Exercise: bulk modulus and isotopically pure lattice thermal conductivity at 300 K for a set of crystals of space group I-42d that contain phosphorus

In the table, 8 crystals of space group I-42d that contain phosphorus appear with their bulk modulus and isotopically pure lattice thermal conductivity at 300 K. Each value was calculated with PBEsol in VASP 6.6.1.

\begin{tabular}{lrr}
\hline
crystal & bulk modulus (GPa) & lattice thermal conductivity at 300 K, single isotopes (W/(m K)) \\
\hline
GaAlP2 & 86 & 41 \\
In2AsP & 61 & 34 \\
MgGeP2 & 69 & 17 \\
NaPN2 & 134 & 16 \\
CuPN2 & 225 & 15 \\
CdPbP2 & 57 & 15 \\
CdGeP2 & 73 & 14 \\
CdSiP2 & 83 & 12 \\
\hline
\end{tabular}

The bulk modulus did not follow the isotopically pure lattice thermal conductivity at 300 K in any clear way here. The highest isotopically pure lattice thermal conductivity at 300 K in the table belonged to GaAlP2, at 41 W/(m K), while CdSiP2 had the lowest isotopically pure lattice thermal conductivity at 300 K, at 12 W/(m K).